### Calculated work function and surface energy of films with (11-20) faces that contain antimony

None of the numbers below were measured. The work function and surface energy of these 10 films with (11-20) faces that contain antimony were calculated with PBE in Quantum ESPRESSO.

| crystal | crystal structure | film | work function (eV) | surface energy (J/m²) |
|---|---|---|---|---|
| Mg2Sb3(11-20) | P-3m1 | 7.2 Å | 4.461 | 0.371 |
| LaYSb2(11-20) | R-3m | 9.0 Å | 3.749 | 0.945 |
| B3SbP2(11-20) | P3m1 | 10.2 Å | 4.739 | 1.146 |
| FeSb(11-20) | NiAs type | 4.0 Å | 4.329 | 0.872 |
| NiAuSb2(11-20) | P-3m1 | 8.4 Å | 4.557 | 0.580 |
| AlB2SbP2(11-20) | P3m1 | 5.4 Å | 4.815 | 0.825 |
| LuScBiSb(11-20) | R3m | 8.6 Å | 4.039 | 0.935 |
| Ti4InSbC2(11-20) | P-6m2 | 8.0 Å | 3.756 | 1.826 |
| Ga2BiSb(11-20) | R3m | 6.7 Å | 4.323 | 0.386 |
| B2SbAs(11-20) | R3m | 5.4 Å | 5.155 | 1.199 |

Sorting the crystals by surface energy does not bring any clear order to their work functions. Of all the crystals here, B2SbAs(11-20) has the largest work function (5.155 eV) and LaYSb2(11-20) the smallest (3.749 eV).